The table lists the mean nearest-neighbour distance and density of 7 crystals of two elements, calculated with MACE-MPA-0 in MACE. Only the mean atomic mass is not a calculated value. It is derived from the formula.

```
crystal  structure  mean nearest-neighbour distance (Å)  mean atomic mass (u)  density (g/cm³)
PtRu          R-3m                               2.7457                   148             16.7
In3Au         Immm                               2.9741                   135              8.9
FeGe     NiAs type                               2.4453                    64              8.1
In2O3       P3_121                               2.1585                    56              7.2
LaZn5       P6/mmm                               2.7292                    78              7.0
Nb2O5         C2/c                               1.8803                    38              4.9
BeAl          R-3m                               2.5207                    18              2.3
```

The density and the mean atomic mass tend to rise together: where the density is higher, the mean atomic mass is usually higher. FeGe and LaZn5 break the pattern. FeGe has the higher density, 8.1 g/cm³ to 7.0 g/cm³, but its mean atomic mass is lower, 64 u to 78 u. LaZn5 is less dense than FeGe even though its atoms are heavier. They take up more room, with a volume per atom of 18.322 Å³ against 13.229 Å³. Since density is mean atomic mass divided by volume per atom, this accounts for the difference. Of all entries, PtRu reaches the highest density with 16.7 g/cm³, while BeAl stays at 2.3 g/cm³, the lowest value listed.